## Crystals of the Cu3Au type: lattice parameter a, density and density of states near the Fermi level

The lattice parameter a, density and density of states near the Fermi level shown below were not measured but calculated, with RPBE in GPAW, for 9 crystals of the Cu3Au type.

```
crystal  a (Å)  density (g/cm³)  DOS within 0.2 eV of the Fermi level (states/eV per atom)
LaPd3     4.28            9.718                                                       0.26
LaIn3     4.84            7.079                                                       0.53
LaBi3     5.07            9.746                                                       0.60
ScPd3     4.04            9.160                                                       0.62
LaPb3     5.03            9.926                                                       0.71
HfRh3     3.98           12.849                                                       0.95
Fe3Pt     3.78           11.133                                                       1.10
VPd3      3.93           10.120                                                       1.27
AuPd3     4.04           13.010                                                       1.32
```

There is a clear trend between the density of states near the Fermi level and the density. On the whole, the crystals with a higher density of states near the Fermi level also show a higher density. We should not expect the rule to hold for every pair. For VPd3 and HfRh3, the density of states near the Fermi level values are 1.27 states/eV per atom and 0.95 states/eV per atom, so VPd3 has the higher one, but the density values are 10.120 g/cm³ and 12.849 g/cm³, and the density of VPd3 is lower. If we separate the crystals that contain lanthanum from the others, we find a mean density of 9.117 g/cm³ for these 4 and 11.254 g/cm³ for the remaining ones. Of all the crystals listed, AuPd3 has the highest density (13.010 g/cm³) and LaIn3 the lowest (7.079 g/cm³).